### Crystals that contain oxygen: band gaps

We calculate the band gaps of 11 crystals that contain oxygen. We use vdW-DF-cx and run the calculations in VASP 6.6.1. The table below shows the results. We take the structures as relaxed with PBEsol. The mean atomic mass is not a calculated result. It follows from the formula alone.

| crystal | structure | mean atomic mass (u) | band gap (eV) |
|---|---|---|---|
| HfO2 | rutile | 70.16 | 3.909 |
| KLaTi2O6 | I-42m | 36.97 | 1.988 |
| Zr2SiSnO8 | P-1 | 38.10 | 2.779 |
| CaRuPbO4 | I4mm | 58.91 | 0.000 |
| Sr2HfTiO6 | P4/mmm | 49.76 | 2.442 |
| HfSnO4 | R-3m | 60.20 | 2.382 |
| VRuO4 | Cmmm | 36.00 | 0.000 |
| GeSn3O8 | Immm | 46.40 | 1.037 |
| Hf3GeO8 | C2 | 61.34 | 4.314 |
| ZrHfO4 | R-3m | 55.62 | 3.494 |
| SiO2 | rutile | 20.03 | 5.520 |

We find no clear link between the band gap and the mean atomic mass in these crystals.